In this example we computed the elastic constant C12, Young's modulus and volume per atom of 19 crystals of space group P6/mmm. Every calculation used PET-OMat-S and was run in UPET.

| crystal | C12 (GPa) | Young's modulus (GPa) | volume per atom (Å³) |
|---|---|---|---|
| Mg2CrB6 | 82 | 325.3 | 8.95 |
| Mg2MoB6 | 67 | 339.6 | 9.26 |
| Mg2WB6 | 79 | 343.7 | 9.27 |
| ScNi3B2 | 121 | 276.7 | 10.45 |
| Ni6MoSi6 | 131 | 262.5 | 11.87 |
| ThV2H2 | 82 | 123.9 | 12.99 |
| YZn3C2 | 123 | 82.3 | 13.18 |
| PrRh3C2 | 128 | 231.2 | 13.20 |
| LaZn3C2 | 90 | 118.7 | 14.07 |
| SmNi2Si3 | 102 | 174.2 | 14.51 |
| PrNi2Si3 | 104 | 154.6 | 14.88 |
| CaZn2Pd3 | 59 | 112.1 | 18.24 |
| La2Zn3Pd4Ge3 | 61 | 93.4 | 18.89 |
| YSi2 | 92 | 33.8 | 19.14 |
| IrSn | 101 | 176.9 | 20.48 |
| YRu3Pb2 | 98 | 118.2 | 20.71 |
| SrTiGa4 | 41 | 80.7 | 20.95 |
| LaRu3Pb2 | 89 | 127.7 | 21.36 |
| Hf4Sn3 | 86 | 113.1 | 22.34 |

Of all the crystals, Mg2WB6 had the highest Young's modulus (343.7 GPa), while YSi2 had the lowest (33.8 GPa). When we sorted the crystals by Young's modulus, the volume per atom mostly went the other way: where the Young's modulus was higher, the volume per atom was usually smaller. Not all crystals followed this. Compared with YZn3C2, IrSn had a higher Young's modulus, 176.9 GPa against 82.3 GPa, and still a larger volume per atom, 20.48 Å³ against 13.18 Å³. LaRu3Pb2 was also an exception: its Young's modulus was higher than that of CaZn2Pd3 (127.7 GPa against 112.1 GPa), yet its volume per atom was larger (21.36 Å³ against 18.24 Å³). For the series Mg2CrB6 325.3 GPa, Mg2MoB6 339.6 GPa, Mg2WB6 343.7 GPa, we replaced one element by the next one down its group. The Young's modulus went up at every step.